### Results for crystals that contain gallium: longitudinal speed of sound, elastic constant C11, electronic permittivity and shear modulus

Below are the longitudinal speed of sound, elastic constant C11, electronic permittivity and shear modulus of 6 crystals that contain gallium. They were calculated, not measured. The method was LDA, and the program was Quantum ESPRESSO 7.5.

```
crystal            longitudinal speed of sound (km/s)  C11 (GPa)  electronic relative permittivity  shear modulus (GPa)
Sc2Al3GaN6 (P3m1)                                 9.8        509                               7.5               166.84
Al3GaIn2N6 (P3m1)                                 8.1        462                               7.0               150.73
Al5GaN6 (P31m)                                    9.8        390                               4.7               121.54
GaN (wurtzite)                                    7.5        363                               5.7               113.30
GaN (zinc blende)                                 7.5        288                               5.7               111.04
GaP (zinc blende)                                 6.2        142                              10.7                55.55
```

The mean longitudinal speed of sound is 9.2 km/s for the 3 crystals that contain aluminium. For the rest it is 7.1 km/s. The table shows a tendency. A higher longitudinal speed of sound usually comes with a higher elastic constant C11. Al5GaN6 does not fit this pattern when set beside Al3GaIn2N6. Its longitudinal speed of sound is higher, 9.8 km/s against 8.1 km/s. Its elastic constant C11 is lower, 390 GPa against 462 GPa.